Computed minimum direct gap, ionisation energy and electron affinity for films that contain tin

The table lists the minimum direct gap, ionisation energy and electron affinity of 7 films that contain tin, calculated with optB88-vdW in SIESTA. Structural relaxation was done separately, with PBEsol, before these calculations.

<table>
<tr><th>crystal</th><th>crystal structure</th><th>film</th><th>minimum direct gap (eV)</th><th>ionisation energy (eV)</th><th>electron affinity (eV)</th></tr>
<tr><td>TlSn2SbO6(010)</td><td>Amm2</td><td>5.8 Å</td><td>2.6</td><td>5.636</td><td>3.0</td></tr>
<tr><td>GeSnO4(100)</td><td>P-42_1m</td><td>6.9 Å</td><td>1.7</td><td>8.186</td><td>6.5</td></tr>
<tr><td>Sn2SeS(11-20)</td><td>R-3m</td><td>4.1 Å</td><td>1.5</td><td>4.913</td><td>3.6</td></tr>
<tr><td>Mg2SiSnN4(100)</td><td>I-4</td><td>4.7 Å</td><td>1.0</td><td>4.452</td><td>3.6</td></tr>
<tr><td>Si2Ge2SnC(100)</td><td>Imm2</td><td>3.6 Å</td><td>0.9</td><td>4.862</td><td>3.9</td></tr>
<tr><td>ZnSnSb2(110)</td><td>I-42d</td><td>4.4 Å</td><td>0.8</td><td>4.831</td><td>4.3</td></tr>
<tr><td>Sn2TeS(11-20)</td><td>R-3m</td><td>8.5 Å</td><td>0.8</td><td>4.623</td><td>3.9</td></tr>
</table>

Among these crystals, the ionisation energy is highest for GeSnO4(100), at 8.186 eV, and lowest for Mg2SiSnN4(100), at 4.452 eV. The minimum direct gap and the ionisation energy tend to rise together: a larger minimum direct gap usually comes with a higher ionisation energy. Mg2SiSnN4(100) and ZnSnSb2(110) run against this tendency. The minimum direct gap is 1.0 eV for Mg2SiSnN4(100) and 0.8 eV for ZnSnSb2(110), but the ionisation energy of Mg2SiSnN4(100), 4.452 eV, is lower than that of ZnSnSb2(110), 4.831 eV.